Calculated density of states near the Fermi level and work function of films that contain aluminium

This table contains 13 films that contain aluminium. Their density of states near the Fermi level and work function were computed in SIESTA with LDA. All calculations were performed on structures previously relaxed with PBEsol.

| crystal | crystal structure | film | DOS within 0.2 eV of the Fermi level (states/eV per atom) | work function (eV) |
|---|---|---|---|---|
| ZrAlCu2(110) | Heusler | 6.6 Å | 0.62 | 4.3 |
| AlGa3Au4(001) | – | 13 Å, Al at the surface | 0.34 | 4.4 |
| Al2NiRu(110) | P4/mmm | 8.4 Å | 0.54 | 4.9 |
| MnAlNi2(110) | Heusler | 8.1 Å | 0.65 | 4.7 |
| Al2NiPt(100) | Pmn2_1 | 8.2 Å | 0.42 | 4.8 |
| Al2CoIr(110) | Heusler | 12.4 Å | 0.41 | 5.0 |
| Al2InAsN2(11-20) | P3m1 | 8.7 Å | 0.07 | 4.5 |
| TiAl4Ni(010) | Amm2 | 3.9 Å | 0.61 | 4.1 |
| Ti2Al3B10(10-11) | – | 10 Å, Ti at the surface | 0.42 | 4.4 |
| Al4Ni3Pt(110) | P4/mmm | 6.1 Å | 0.47 | 4.8 |
| Zr3Al(111) | Cu3Au type | 5.0 Å | 1.86 | 3.8 |
| AlNiRuSi3(101) | – | 13 Å, Al at the surface | 0.43 | 4.3 |
| Al2Cu(001) | – | 12 Å, Cu at the surface | 0.36 | 4.0 |

No consistent trend of the density of states near the Fermi level with the work function could be identified in the table. The lowest density of states near the Fermi level was calculated for Al2InAsN2(11-20) and the highest for Zr3Al(111), with values of 0.07 states/eV per atom and 1.86 states/eV per atom respectively.